# Computed mean nearest-neighbour distance and density for a set of crystals that contain hafnium

The table below collects the mean nearest-neighbour distance and density of 13 crystals that contain hafnium, all of which were calculated with LDA in VASP.

```
crystal            mean nearest-neighbour distance (Å)  density (g/cm³)
ZrHfPb2 (Pmma)                                   2.963           12.637
SrHfPt2 (Amm2)                                   2.755           13.103
Hf2TeSeS2 (P3m1)                                 2.599            7.535
Zr3HfSi4 (Pm)                                    2.570            6.943
HfNiGe (P6_3mc)                                  2.457           11.515
HfNb3N4 (P-6m2)                                  2.198           10.023
HfO2 (Pca2_1)                                    2.042           10.939
Hf3SnO8 (P-4m2)                                  2.037           10.100
CaHfNi2C2 (P-4m2)                                1.985            7.292
Hf3Ge3N8 (Pm)                                    1.892            7.417
Hf2WMoO10 (Pm)                                   1.879            7.636
HfTiO4 (I4_1/amd)                                1.834            6.863
HfSiO4 (Ima2)                                    1.712            3.049
```

Of all the crystals listed, ZrHfPb2 shows the largest mean nearest-neighbour distance (2.963 Å), while the smallest mean nearest-neighbour distance belongs to HfSiO4 (1.712 Å). As a rough tendency, rather than a strict rule, the mean nearest-neighbour distance is larger for those crystals whose density is higher. The comparison between HfO2 and Hf2TeSeS2 does not fit this picture. The density of HfO2 is 10.939 g/cm³, higher than the 7.535 g/cm³ of Hf2TeSeS2, but the mean nearest-neighbour distance of HfO2 is smaller, at 2.042 Å compared with 2.599 Å. The comparison of Hf3SnO8 with Zr3HfSi4 gives a further exception. Here the higher density belongs to Hf3SnO8 (10.100 g/cm³, against 6.943 g/cm³ for Zr3HfSi4), while the mean nearest-neighbour distance of Hf3SnO8, at 2.037 Å, is smaller than the 2.570 Å found for Zr3HfSi4. Hf2TeSeS2 and Hf3Ge3N8 have nearly the same density, 7.535 g/cm³ and 7.417 g/cm³, yet their values of mean nearest-neighbour distance differ clearly, at 2.599 Å and 1.892 Å.